Calculated defect formation energy and maximum shift of a host atom of point defects in crystals that contain calcium

In this example we consider 14 point defects in crystals that contain calcium. For each of them the defect formation energy and maximum shift of a host atom were calculated at the PET-OMat-S+D3(BJ) level using UPET 0.3.1, and the results are collected in the following table.

```
crystal	crystal structure	defect	defect formation energy (eV)	max. shift of a host atom (Å)
CaZnF4	I4_1/a	Cu interstitial, cell of 25 atoms	4.3	0.69
SrCa3Hg2Sn2	P-4m2	Ca-on-Hg antisite, cell of 32 atoms	0.8	0.18
Sr4CaCl10	Immm	Ca interstitial, cell of 31 atoms	1.9	0.16
CaMg2I6	–	Mg vacancy, sheet, cell of 26 atoms	4.6	1.97
CaS	R-3m	Ca interstitial, +1.2% biaxial strain in the (111) plane, cell of 33 atoms	3.8	0.46
CaC2	I4/mmm	C vacancy, cell of 47 atoms	3.0	0.43
CaF2	fluorite	F vacancy, cell of 23 atoms	0.9	0.01
Ca2Mg4Bi3As	P3m1	Bi vacancy (site 3 of 3), cell of 29 atoms	2.4	0.36
CsCaH3	cubic perovskite	H vacancy, cell of 39 atoms	1.2	0.12
Ca4ZrHf3S12	Pm	S vacancy (site 10 of 12), cell of 39 atoms	3.7	0.44
ThCa2HfBr12	Pmm2	Br vacancy (site 3 of 8), cell of 31 atoms	3.2	0.26
CaHfO2F2	R3m	Ca vacancy, cell of 23 atoms	10.0	0.42
Ca2Ge	I4/mmm	Ge interstitial, +1.5% biaxial strain in the (001) plane, cell of 25 atoms	1.8	0.06
CaSeO4	I4_1/a	Ca vacancy, cell of 23 atoms	11.2	0.17
```

The maximum shift of a host atom ranges from 0.01 Å for the F vacancy in CaF2 to 1.97 Å for the Mg vacancy in CaMg2I6. When we compare defect formation energy and maximum shift of a host atom, we find that the two tend to rise together: a higher defect formation energy mostly goes with a larger maximum shift of a host atom. The tendency does not hold for every pair. Compare the Ca vacancy in CaSeO4 and the C vacancy in CaC2: the Ca vacancy in CaSeO4 has the higher defect formation energy (11.2 eV against 3.0 eV), while its maximum shift of a host atom is smaller (0.17 Å against 0.43 Å). The Ca vacancy in CaHfO2F2 and the Ca interstitial in CaS likewise do not follow the pattern. Of the two, the Ca vacancy in CaHfO2F2 has the higher defect formation energy (10.0 eV, compared with 3.8 eV for the Ca interstitial in CaS). Its maximum shift of a host atom, however, is smaller, with 0.42 Å for the Ca vacancy in CaHfO2F2 and 0.46 Å for the Ca interstitial in CaS. We treat only neutral defects, and we compute their energies for atoms exchanged with the pure elements.